This table shows the mean nearest-neighbour distance and energy above the bulk of 7 sheets that contain indium. None of the values is measured: all were calculated in UPET with PET-OMat-S+D3(BJ).

\begin{tabular}{lrr}
\hline
crystal & mean nearest-neighbour distance (Å) & energy above the bulk (J/m²) \\
\hline
In6TeSe4S & 2.6817 & 0.52 \\
InSbTe2Se & 2.8943 & 0.50 \\
InSb3Te4Se2 & 2.9109 & 0.43 \\
GaIn2Se3 & 2.5831 & 0.31 \\
Ga5InTe6 & 2.5924 & 0.30 \\
Ga2InSe3 & 2.5198 & 0.30 \\
Ga3In3Te2Se4 & 2.5596 & 0.30 \\
\hline
\end{tabular}

- There is a tendency in the table for the mean nearest-neighbour distance to be larger where the energy above the bulk is higher.
- In6TeSe4S and InSb3Te4Se2 are one example that goes against this tendency. In6TeSe4S has the higher energy above the bulk (0.52 J/m² against 0.43 J/m²), but its mean nearest-neighbour distance is smaller: 2.6817 Å against 2.9109 Å.
- Of all the crystals listed, InSb3Te4Se2 has the largest mean nearest-neighbour distance, at 2.9109 Å. The smallest mean nearest-neighbour distance belongs to Ga2InSe3, at 2.5198 Å.